Calculations with LDA in Elk provide the band gaps of the 8 crystals that contain tellurium shown in the table below. Prior to these calculations, all structures were relaxed with PBE. Of the quantities listed, only the mean atomic mass is independent of the calculations, since it is fixed by the formula.

| crystal | structure | mean atomic mass (u) | band gap (eV) |
|---|---|---|---|
| Pb4TeSe3 | Pm-3m | 149.2 | 0.20 |
| LiSbTeSe | P3m1 | 83.8 | 0.68 |
| ZnTe | zinc blende | 96.5 | 0.84 |
| ZnHgTeSe | Pmm2 | 118.1 | 0.00 |
| MoTeBr | F-43m | 101.2 | 0.32 |
| CdTe | rock salt | 120.0 | 0.00 |
| MgZnTe2 | P3m1 | 86.2 | 1.02 |
| MgCdTe2 | P3m1 | 98.0 | 1.01 |

In general, the band gap decreases as the mean atomic mass increases, although the correspondence is not strict. MgCdTe2 departs from this tendency. Its mean atomic mass is higher than that of LiSbTeSe (98.0 u against 83.8 u), yet its band gap is larger (1.01 eV against 0.68 eV).